Computed distance to the site's neighbours and change in volume per atom across point defects in crystals that contain palladium

The table lists distance to the site's neighbours and change in volume per atom for 9 point defects in crystals that contain palladium. All values were calculated with PBEsol in GPAW.

```
crystal    crystal structure                                         defect  mean distance to neighbours (Å)  change in volume (%)
HfPdSi                  Pnma                                         25% As                           2.6883                 1.184
PdPt3Si4              Pmc2_1                                       16.7% Ga                           2.7148                 1.555
PdPtSi2               P2_1/m  25% Al, −2% biaxial strain in the (100) plane                           2.5966                 0.500
PdSeS                 Pca2_1                     Te-doped, cell of 24 atoms                           2.5158                 1.608
TiPdSi2               P2_1/m                                         25% Nb                           2.6467                 0.375
Pd                       fcc                                        3.7% Ag                           2.7510                 0.311
FePd                    R-3m                                         25% Mn                           2.6775                 1.674
PdPtTe2                 Pmmm                                         25% Ag                           2.7107                 2.102
Y2NiPdBi2                R3m                     Au-doped, cell of 24 atoms                           2.9119                 2.434
```

No clear link between distance to the site's neighbours and change in volume per atom appears here. Au-doped Y2NiPdBi2 has the largest change in volume per atom in the table, at 2.434 %. Pd with 3.7% Ag has the smallest change in volume per atom, at 0.311 %. A mean change in volume per atom of 0.903 % holds for the 4 crystals that contain silicon. The remaining crystals average 1.626 %.